This table holds calculated electron mean free path at 300 K, mean nearest-neighbour distance and product of resistivity and mean free path for 7 crystals of three elements. The calculations were done in the unnamed plane-wave code at the r2SCAN level.

```
crystal   structure  electron mean free path at 300 K (nm)  mean nearest-neighbour distance (Å)  resistivity × mean free path (×10⁻¹⁶ Ω m²)
TaSiSb       P4/nmm                                  14.74                               2.7004                                      41.651
TaNbGe         P3m1                                   7.38                               2.6187                                      15.511
Lu2AlSi2       Immm                                   8.15                               2.6320                                      14.932
TiCuMo       P4/nmm                                   9.90                               2.6250                                      11.644
TiNbN2         Pmm2                                   3.47                               2.1760                                      11.286
Mo2SbP        P-6m2                                   4.95                               2.5320                                      10.932
V3WSi2         Fmm2                                   1.81                               2.4632                                      10.835
```

The mean nearest-neighbour distance ranges from 2.1760 Å for TiNbN2 to 2.7004 Å for TaSiSb. On the whole, a larger mean nearest-neighbour distance goes together with a longer electron mean free path at 300 K in this table. One exception is Lu2AlSi2. Its mean nearest-neighbour distance is larger than that of TiCuMo (2.6320 Å against 2.6250 Å), and still its electron mean free path at 300 K, at 8.15 nm, is shorter than that of TiCuMo, at 9.90 nm.